What follows is a table of 13 crystals of four elements together with their volume per atom, density of states near the Fermi level and formation energy, each value calculated with PBEsol in Quantum ESPRESSO 7.5.

| crystal | volume per atom (Å³) | DOS within 0.2 eV of the Fermi level (states/eV per atom) | formation energy (eV/atom) |
|---|---|---|---|
| MnFeCo3Ni3 (P4mm) | 10.61 | 1.143 | -0.004 |
| TaNb4CN4 (P3m1) | 10.75 | 0.301 | -1.161 |
| Hf2TiCN2 (P-3m1) | 11.01 | 0.332 | -1.631 |
| TaGaNi3Cu3 (Pmmm) | 12.00 | 0.952 | -0.082 |
| Ti3Al2RuN2 (P3m1) | 12.90 | 0.600 | -0.944 |
| Al4NiCu2Ag (Pmmm) | 13.31 | 0.223 | -0.251 |
| IrRu5WMo (Amm2) | 13.87 | 0.842 | -0.147 |
| TiTaAl3Co (Amm2) | 14.54 | 0.441 | -0.349 |
| CaNiGeH (P4/nmm) | 14.66 | 0.359 | -0.568 |
| Ga4Sb2PN (R3m) | 21.75 | 0.173 | 0.026 |
| Cs2SeBrF6 (Fm-3m) | 22.13 | 0.393 | -1.972 |
| LaYTi2Se6 (Fm-3m) | 23.11 | 0.502 | -1.177 |
| CdHgTeSe (P4/mmm) | 24.80 | 0.373 | -0.203 |

No clear connection between the density of states near the Fermi level and the volume per atom can be seen in these results.